# Crystals of four elements: formation energy and density

For 11 crystals of four elements, the table gives formation energy and density. Everything in it was computed with r2SCAN in the unnamed code.

| crystal | structure | formation energy (eV/atom) | density (g/cm³) |
|---|---|---|---|
| Ba2SrV3O9 | P-3m1 | -2.9787 | 6.127 |
| Sr2NbSnO6 | P4/mmm | -2.7371 | 5.996 |
| KLaHf2O6 | Pmm2 | -3.5438 | 7.540 |
| Hf2TiC2N | P3m1 | -1.3904 | 10.664 |
| In2CuSbSe2 | I-4m2 | -0.3985 | 5.671 |
| Ga2In4Sb5P | P3m1 | -0.2198 | 5.449 |
| Si2GePb3C6 | P31m | 0.8385 | 7.916 |
| TiTaNbC3 | P3m1 | -0.8583 | 9.122 |
| Ti3Mo3P4C2 | P-3m1 | -0.6933 | 6.011 |
| ScZrTaO6 | P4_2nm | -3.5366 | 6.258 |
| CuGeTeSe | P4/mmm | -0.0242 | 6.724 |

As far as this table goes, the density doesn't follow the formation energy in any consistent way. Taking the 4 crystals that contain oxygen as one group, their mean formation energy is -3.1990 eV/atom, while the other crystals average -0.3923 eV/atom. Of all the crystals listed, Si2GePb3C6 has the highest formation energy and KLaHf2O6 the lowest formation energy: 0.8385 eV/atom and -3.5438 eV/atom, respectively.

These results don't settle whether all of the crystals can be made. Some are known only from calculations.